The table that follows gathers 13 crystals that contain iridium together with their formation energy and mean nearest-neighbour distance. The values are not measured but calculated, with PBE as implemented in SIESTA. Unlike the other columns, the mean atomic mass requires no calculation of the kind described here, since it is fixed by the formula.

| crystal | structure | formation energy (eV/atom) | mean nearest-neighbour distance (Å) | mean atomic mass (u) |
|---|---|---|---|---|
| Ir2RuWO8 | Pmmm | −1.188 | 1.9776 | 66.45 |
| TaIr3O8 | Cmmm | −1.410 | 1.9945 | 73.80 |
| TiTa2IrO8 | Imm2 | −2.486 | 1.9989 | 60.83 |
| Ir3RuO8 | R-3 | −0.855 | 2.0071 | 67.14 |
| CoNi2IrSi8 | Cm | −0.417 | 2.3479 | 49.43 |
| NiIrSi2 | Pm | −0.585 | 2.3576 | 76.77 |
| Ni3IrSi8 | R-3m | −0.384 | 2.3694 | 49.41 |
| Mn6AuIr | P-6m2 | 0.023 | 2.4308 | 89.85 |
| Pd4Ir2SiGe2 | Pm | −0.386 | 2.4479 | 109.27 |
| FeNi2Ir3 | P3m1 | 0.078 | 2.5246 | 124.98 |
| Mn3PtIrMo3 | Pm | −0.054 | 2.5690 | 105.00 |
| AlNi2Cu2IrMo2 | Pmmm | 0.038 | 2.6256 | 81.95 |
| TaCu2Ir | P4/mmm | −0.050 | 2.6420 | 125.07 |

There is a tendency, though not a strict one, for the formation energy to increase with the mean nearest-neighbour distance. Consider TaCu2Ir and FeNi2Ir3. The mean nearest-neighbour distance is 2.6420 Å for TaCu2Ir and 2.5246 Å for FeNi2Ir3, so TaCu2Ir has the larger mean nearest-neighbour distance. Its formation energy, however, is lower: −0.050 eV/atom, as against 0.078 eV/atom. TiTa2IrO8 and Ir2RuWO8 also run against the tendency: the mean nearest-neighbour distance is 1.9989 Å for TiTa2IrO8 and 1.9776 Å for Ir2RuWO8, yet the formation energy is −2.486 eV/atom for TiTa2IrO8 and −1.188 eV/atom for Ir2RuWO8, so the formation energy of TiTa2IrO8 is lower. The mean nearest-neighbour distance hardly distinguishes TaIr3O8 from TiTa2IrO8, being 1.9945 Å and 1.9989 Å respectively. Their formation energy does: −1.410 eV/atom for TaIr3O8, −2.486 eV/atom for TiTa2IrO8.